We calculated the Debye temperature, static permittivity and Young's modulus of 16 crystals of space group Pm at the PBEsol level with the unnamed plane-wave code. The values are listed in the table below.

| crystal | elastic Debye temperature (K) | static relative permittivity | Young's modulus (GPa) |
|---|---|---|---|
| Si7GeC8 | 1059.53 | 10.71 | 425 |
| Ba4Cl3F5 | 160.61 | 11.11 | 23 |
| ZrSi7C8 | 849.55 | 13.50 | 297 |
| Bi4IBr3O4 | 184.45 | 26.05 | 49 |
| Ca4Cl5F3 | 271.74 | 14.24 | 36 |
| Y2Au2SO3 | 221.26 | 15.55 | 61 |
| Al7GaP8 | 506.56 | 10.87 | 115 |
| ScBr2Cl | 150.56 | 6.79 | 16 |
| Si2GeN4 | 760.37 | 8.84 | 267 |
| YScAlGaN4 | 425.57 | 13.16 | 111 |
| Al4As3P | 403.06 | 11.33 | 101 |
| Zr2HfSi3N8 | 396.42 | 11.95 | 106 |
| LaScBr4Cl2 | 155.33 | 9.54 | 21 |
| Si2SnN4 | 579.29 | 11.08 | 187 |
| In4SeS3 | 218.20 | 19.87 | 50 |
| ScAl2GaN4 | 657.92 | 10.59 | 210 |

The static permittivity ranges from 6.79 for ScBr2Cl to 26.05 for Bi4IBr3O4. The data do not reveal any clear connection between the Debye temperature and the static permittivity.